The table lists the density and volume per atom of 8 crystals of space group Fm-3m, calculated with AM05 in VASP. Unlike the other columns, the mean atomic mass requires no calculation beyond the formula.

```
crystal    density (g/cm³)  mean atomic mass (u)  volume per atom (Å³)
HfTiGe2O6            6.310                 46.76                12.305
SnAsO3               6.583                 48.33                12.190
VCr3                 7.538                 51.73                11.396
HfTiSn2O6            7.287                 55.98                12.755
Ca6BiSbN2            4.393                 59.92                22.648
Ba2ZrHfO6            7.299                 64.04                14.569
HfTiPb2O6            9.504                 73.68                12.872
ScPb2BiO6            8.987                 76.43                14.122
```

Ca6BiSbN2 has the largest volume per atom in the table, at 22.648 Å³, and VCr3 the smallest, at 11.396 Å³. Crystals with a higher mean atomic mass mostly have a larger volume per atom as well. Counter to this tendency, the volume per atom of VCr3 (11.396 Å³) is smaller than that of HfTiGe2O6 (12.305 Å³), even though the mean atomic mass of VCr3 is higher (51.73 u vs 46.76 u). Likewise, HfTiPb2O6 reaches a higher mean atomic mass than Ca6BiSbN2, 73.68 u compared with 59.92 u, while its volume per atom is smaller, with 12.872 Å³ for HfTiPb2O6 and 22.648 Å³ for Ca6BiSbN2. In the series HfTiGe2O6 12.305 Å³, HfTiSn2O6 12.755 Å³, HfTiPb2O6 12.872 Å³, one element moves down its group from entry to entry, and the volume per atom increases every time.